Calculated volume per atom and density of states near the Fermi level for crystals that contain lead

Here are calculated values for 10 crystals that contain lead, covering volume per atom and density of states near the Fermi level, obtained with HSE06 using the unnamed plane-wave code.

```
crystal,volume per atom (Å³),DOS within 0.2 eV of the Fermi level (states/eV per atom)
HgPb2Te2Se (I4/mmm),32.249,0.096
PbTe (CsCl type),31.260,0.440
CdPbSe2 (P4/mmm),26.276,0.111
PtPb2 (fluorite),25.468,0.403
AuPb (NiAs type),25.418,0.344
CdPbS2 (P4/mmm),23.525,0.072
IrPb (NiAs type),20.668,0.304
Co2Sn3Pb (Fmm2),18.309,0.336
VPbO2 (R-3m),14.413,0.105
Ti2Pb2O5 (P4/mmm),13.900,0.186
```

Comparing the density of states near the Fermi level with the volume per atom row by row, no consistent pattern shows up. HgPb2Te2Se has the largest volume per atom in the table at 32.249 Å³, while Ti2Pb2O5 has the smallest at 13.900 Å³.